Below are maximum zone-centre phonon frequency without LO shift, minimum direct gap and volume per atom of 10 crystals that contain tin, calculated with AM05 using VASP 6.6.1.

| crystal | max. phonon at Γ, no LO shift (cm⁻¹) | minimum direct gap (eV) | volume per atom (Å³) |
|---|---|---|---|
| SnO2 (rutile) | 743.4 | 0.9 | 12.2 |
| SnSe2 (I-42d) | 240.0 | 1.4 | 33.4 |
| TiSnPb2O6 (P4/mmm) | 739.7 | 1.8 | 12.8 |
| SnPb3Te4 (C2/m) | 107.5 | 0.5 | 33.1 |
| ThNiSn (half-Heusler) | 155.6 | 0.3 | 22.8 |
| HfSnC2 (P-4m2) | 672.0 | 0.9 | 15.9 |
| TiGe2SnO6 (P4/mmm) | 807.5 | 1.9 | 12.2 |
| ThPtSn (half-Heusler) | 143.6 | 0.8 | 25.4 |
| Ca2TiSnO6 (P4/mmm) | 806.3 | 2.4 | 12.3 |
| ThPdSn (half-Heusler) | 140.1 | 0.4 | 25.2 |

As a rule, the entries with a higher maximum zone-centre phonon frequency without LO shift are those with a smaller volume per atom. The trend does not hold for SnSe2 and ThPdSn. Although the maximum zone-centre phonon frequency without LO shift of SnSe2 is higher (240.0 cm⁻¹ versus 140.1 cm⁻¹), its volume per atom is larger (33.4 Å³ versus 25.2 Å³). In ThNiSn 155.6 cm⁻¹, ThPdSn 140.1 cm⁻¹, ThPtSn 143.6 cm⁻¹, only one element changes, going down a group, but the maximum zone-centre phonon frequency without LO shift shows no steady direction. The 4 crystals that contain oxygen have a mean maximum zone-centre phonon frequency without LO shift of 774.2 cm⁻¹, the others one of 243.1 cm⁻¹.